### The band gap, electron affinity and ionisation energy of sheets that contain molybdenum

The table below lists the calculated band gap, electron affinity and ionisation energy of 15 sheets that contain molybdenum, obtained with rVV10 in the unnamed plane-wave code.

```
crystal            form  band gap (eV)  electron affinity (eV)  ionisation energy (eV)
ZnMoO4         2 layers          2.665                     5.0                     7.7
MoO3       single layer          1.763                     6.8                     8.6
W2MoS6     single layer          1.692                     4.2                     5.9
MoS2       single layer          1.597                     4.5                     6.1
MoSeS      single layer          1.504                     4.2                     5.7
WMoSe4     single layer          1.419                     3.9                     5.3
Mo5Te2Se8  single layer          1.307                     4.0                     5.3
MoTeSe     single layer          1.220                     3.9                     5.1
WMoTe4     single layer          1.023                     3.9                     4.9
MoTe4Br    single layer          1.012                     4.3                     5.3
WMoTe3S        2 layers          0.969                     4.3                     5.2
MoSe2          4 layers          0.891                     4.3                     5.1
WMoTe2S2       2 layers          0.848                     4.2                     5.1
MoTe2          3 layers          0.809                     4.1                     4.9
CoMoTeO6   single layer          0.643                     5.7                     6.4
```

On average, the electron affinity comes to 5.8 eV for the 3 crystals that contain oxygen and to 4.2 eV for the others. There is a general trend for the electron affinity to be larger where the ionisation energy is higher. Still, there are departures from the trend, such as WMoSe4 and MoSe2. Here WMoSe4 has the higher ionisation energy, at 5.3 eV against 5.1 eV, while its electron affinity is smaller, at 3.9 eV against 4.3 eV.